# Results for crystals that contain gold: volume per atom, transverse speed of sound, elastic constant C44 and Young's modulus

Using GPAW with PBEsol, we obtained the volume per atom, transverse speed of sound, elastic constant C44 and Young's modulus of 6 crystals that contain gold, listed in the table below.

```
crystal        structure  volume per atom (Å³)  transverse speed of sound (km/s)  C44 (GPa)  Young's modulus (GPa)
AuPt3         Cu3Au type                 15.57                              1.72       80.8                  171.8
Al2Au       antifluorite                 18.11                              2.33       52.6                  111.3
InCu2Au            P-3m1                 15.85                              1.51       49.0                   72.8
In2Au       antifluorite                 23.20                              1.48       25.7                   61.1
Na2AuSn            F-43m                 20.96                              1.56       23.8                   46.1
AlCd2AuTe4         I-42m                 31.58                              1.63       22.8                   45.3
```

AlCd2AuTe4 reaches the largest volume per atom in the table (31.58 Å³), while AuPt3 has the smallest (15.57 Å³). As the elastic constant C44 grows, the volume per atom tends to fall, though not in every case. Compare Al2Au and InCu2Au: the elastic constant C44 is 52.6 GPa for Al2Au and 49.0 GPa for InCu2Au, while the volume per atom is 18.11 Å³ and 15.85 Å³. Against the tendency, the volume per atom of Al2Au is larger.